Here are 17 crystals of space group R3m with their formation energy, effective hole mass and minimum direct gap. Every value comes from a PBE calculation in VASP.

| crystal | formation energy (eV/atom) | hole mass (mₑ) | minimum direct gap (eV) |
|---|---|---|---|
| Nb2MnCoSb2 | -0.32 | 0.62 | 0.30 |
| Al7Sb5As2 | -0.23 | 0.17 | 0.34 |
| Cd5Te4Se | -0.48 | 0.12 | 0.34 |
| Al5Sb2As3 | -0.32 | 0.20 | 0.48 |
| Ti2AlPd2P | -0.61 | 0.78 | 0.57 |
| ZnSiN2 | -0.47 | 0.53 | 0.58 |
| Al5P4N | -0.58 | 0.38 | 0.58 |
| Hg2Pb2SeS3 | -0.23 | 0.68 | 0.75 |
| Zn7CdTe8 | -0.45 | 0.28 | 0.80 |
| Ga7As3P4 | -0.38 | 0.13 | 0.81 |
| Cs2SnI3Cl3 | -1.29 | 0.88 | 1.00 |
| ZnPb3Te3Se | -0.33 | 0.55 | 1.09 |
| Mg2ZnCdTe4 | -0.66 | 0.28 | 1.11 |
| LiBS2 | -0.53 | 0.79 | 1.15 |
| Mg5Te4S | -0.94 | 0.48 | 1.83 |
| SiGeSn2O8 | -1.66 | 2.91 | 2.22 |
| Sc2ZnO4 | -2.85 | 1.03 | 2.92 |

On the whole, the crystals with a larger minimum direct gap are the ones with a lower formation energy. Compare ZnPb3Te3Se and Ti2AlPd2P. The minimum direct gap of ZnPb3Te3Se is larger (1.09 eV against 0.57 eV), but its formation energy is higher (-0.33 eV/atom against -0.61 eV/atom). Hg2Pb2SeS3 and Cd5Te4Se likewise go against the tendency. Although Hg2Pb2SeS3 has a larger minimum direct gap than Cd5Te4Se (0.75 eV and 0.34 eV), the formation energy of Hg2Pb2SeS3 is higher (-0.23 eV/atom and -0.48 eV/atom). Calculations of this kind cannot show whether each of these crystals can be made, and some of them exist only on paper.